Listed below are 15 crystals that contain palladium together with their Fermi velocity and density of states near the Fermi level. The values come from SCAN calculations performed in VASP. The geometries were taken from an earlier relaxation performed with PBEsol. The mean atomic mass requires no calculation beyond the chemical formula of each crystal.

\begin{tabular}{lrrrr}
\hline
crystal & structure & mean atomic mass (u) & mean Fermi velocity (×10⁵ m/s) & DOS within 0.2 eV of the Fermi level (states/eV per atom) \\
\hline
PdPtSiGe & P4mm & 100.55 & 8.509 & 0.2 \\
NiPdSiGe & Pmm2 & 66.46 & 6.828 & 0.3 \\
Fe2PdRu & P4/mmm & 79.80 & 2.484 & 1.1 \\
CdAuPdPt & P2/m & 152.72 & 6.121 & 0.5 \\
PdSe & NiAs type & 92.70 & 4.903 & 0.4 \\
TiInAgPd & F-43m & 94.24 & 3.321 & 0.6 \\
Ni3Pd & Fm-3m & 70.62 & 3.899 & 0.9 \\
PdTe2 & CdI2 type & 120.54 & 7.424 & 0.4 \\
TiGaAgPd & F-43m & 82.97 & 3.260 & 0.5 \\
PdPt3 & P4/mmm & 172.91 & 3.537 & 1.6 \\
Au2PdSn & Heusler & 154.77 & 8.734 & 0.4 \\
PdSe & rock salt & 92.70 & 9.943 & 0.5 \\
Au3Pd & Cu3Au type & 174.33 & 9.088 & 0.3 \\
FePd & WC type & 81.13 & 3.350 & 1.0 \\
Ni2PdSn & Heusler & 85.63 & 6.036 & 0.6 \\
\hline
\end{tabular}

The density of states near the Fermi level is highest for PdPt3 and lowest for PdPtSiGe, with values of 1.6 states/eV per atom and 0.2 states/eV per atom respectively. There is a general tendency for the density of states near the Fermi level to decrease as the Fermi velocity increases, with some departures from it. One departure concerns PdSe (rock salt) and NiPdSiGe. The Fermi velocity is 9.943 ×10⁵ m/s for PdSe (rock salt) and 6.828 ×10⁵ m/s for NiPdSiGe, while the density of states near the Fermi level is 0.5 states/eV per atom and 0.3 states/eV per atom respectively, so the density of states near the Fermi level of PdSe (rock salt) is higher despite the higher Fermi velocity.